# Maximum gap near the Fermi level and maximum shift of a host atom for a set of point defects in crystals that contain boron

Below are 14 point defects in crystals that contain boron with their maximum gap near the Fermi level and maximum shift of a host atom. I computed every value in the unnamed plane-wave code at the PBEsol level.

```
crystal          crystal structure                                                                                            defect  max. gap near the Fermi level (eV)  max. shift of a host atom (Å)
Mg3BN3                      P4/mmm                                                                  B interstitial, cell of 57 atoms                               0.589                            0.7
GaBAs2                         R3m                                                                As-on-B antisite, cell of 28 atoms                               0.371                            0.4
BSb                    zinc blende                                                                 Cu interstitial, cell of 33 atoms                               0.612                            0.1
KZn2BBr2O3                     R32                                                                 Cu interstitial, cell of 37 atoms                               2.053                            1.8
KBe2BO3F2                      R32                                                                 Li interstitial, cell of 37 atoms                               5.938                            0.7
Sr2MgB2S6                     C2/m                                                         S vacancy (3-fold site), cell of 32 atoms                               1.315                            0.7
AlInBAs3                      Imm2                                                               Al-on-In antisite, cell of 30 atoms                               0.314                            0.2
BC2N                        P222_1                              N vacancy, −0.8% biaxial strain in the (010) plane, cell of 63 atoms                               1.133                            0.1
Sc3Al3GaIn4BN12                 P3                                                        In vacancy (site 3 of 4), cell of 23 atoms                               0.615                            0.1
GaBO3                         R-3c                                                                      Ga vacancy, cell of 39 atoms                               4.242                            0.1
B3Sb2P                        P3m1  P-on-B antisite (next to 3 P and 1 Sb), +1% biaxial strain in the (0001) plane, cell of 54 atoms                               0.313                            0.3
NaMgBO3                       C2/c                                                               Mg-on-Na antisite, cell of 36 atoms                               3.427                            0.3
BN                        wurtzite                                                                  N interstitial, cell of 37 atoms                               3.135                            0.6
AlBN2                       Pmc2_1                                                                  H interstitial, cell of 65 atoms                               2.705                            0.7
```

I find the largest maximum gap near the Fermi level for the Li interstitial in KBe2BO3F2 (5.938 eV) and the smallest maximum gap near the Fermi level for the P-on-B antisite in B3Sb2P (0.313 eV). I could not find a clear link between the maximum shift of a host atom and the maximum gap near the Fermi level in these data.